Below are change in volume per atom and maximum atomic spin moment for 12 point defects in crystals that contain zinc, as obtained from calculations with PBE in VASP.

| crystal | crystal structure | defect | change in volume (%) | max. spin moment of an atom (μB) |
|---|---|---|---|---|
| Na4ZnFe3As4 | Pmm2 | 12.5% Pb | 3.941 | 2.673 |
| MgZn3O4 | Pmm2 | P-doped, cell of 32 atoms | 3.923 | 0.285 |
| ZnCdO2 | R3m | 7.14% P | 3.550 | 0.243 |
| Zn2Cd2HgS5 | R3m | 6.67% Bi | 3.317 | 0.274 |
| Zn4TeSe3 | P-43m | In-doped, cell of 32 atoms | 2.480 | 0.183 |
| Zn2SiO4 | I-42d | Au-doped, cell of 28 atoms | 2.269 | 0.453 |
| MgZnSi2N4 | P2_1 | 6.25% C | 1.088 | 0.317 |
| MgZn5O6 | R3 | Mn-doped, cell of 24 atoms | 0.739 | 4.330 |
| MgZn2O3 | P3m1 | 5.56% N | 0.580 | 0.433 |
| MgZnO2 | P3m1 | N-doped, cell of 48 atoms | 0.421 | 0.433 |
| ZnGaTlO4 | R3m | N-doped, cell of 28 atoms | 0.302 | 0.337 |
| Mg2Zn3O5 | C2/m | N-doped, cell of 30 atoms | 0.172 | 0.256 |

The largest maximum atomic spin moment in the table belongs to Mn-doped MgZn5O6 (4.330 μB), the smallest to In-doped Zn4TeSe3 (0.183 μB). No clear relation between maximum atomic spin moment and change in volume per atom is seen in this table.